Calculated maximum shift of a host atom, outward shift of the neighbours and maximum gap near the Fermi level for 11 silicon vacancies (PBEsol, VASP).

| crystal | crystal structure | defect | max. shift of a host atom (Å) | mean outward shift of neighbours (Å) | max. gap near the Fermi level (eV) |
|---|---|---|---|---|---|
| Si2GeSn3N8 | Imm2 | Si vacancy, cell of 27 atoms | 0.83 | 0.482 | 1.6 |
| Si7SnC8 | Cm | Si vacancy (site 2 of 7), cell of 31 atoms | 0.77 | 0.448 | 1.1 |
| SnSiO4 | Cmmm | Si vacancy, +2% biaxial strain in the (001) plane, cell of 23 atoms | 0.37 | 0.221 | 2.0 |
| BaSi6N8O | Imm2 | Si vacancy (next to 4 N), cell of 31 atoms | 0.45 | 0.175 | 3.4 |
| Si2GeN4 | Pm | Si vacancy (site 4 of 4), cell of 27 atoms | 0.20 | 0.159 | 2.6 |
| Si3N4 | I-43d | Si vacancy, cell of 27 atoms | 0.16 | 0.121 | 3.3 |
| Si2N2O | Cmc2_1 | Si vacancy, cell of 29 atoms | 0.24 | 0.086 | 4.2 |
| HfPtSi | half-Heusler | Si vacancy, cell of 23 atoms | 0.08 | 0.076 | 0.6 |
| ZrHfSi2O8 | I-4m2 | Si vacancy (site 2 of 2), cell of 35 atoms | 0.08 | 0.042 | 3.7 |
| HfSi3O8 | C2 | Si vacancy (site 2 of 2), cell of 23 atoms | 1.35 | -0.072 | 3.3 |
| Si3GeO8 | P-4 | Si vacancy (site 1 of 2), cell of 23 atoms | 0.55 | -0.190 | 2.7 |

The maximum shift of a host atom does not follow the outward shift of the neighbours in any obvious way across these crystals.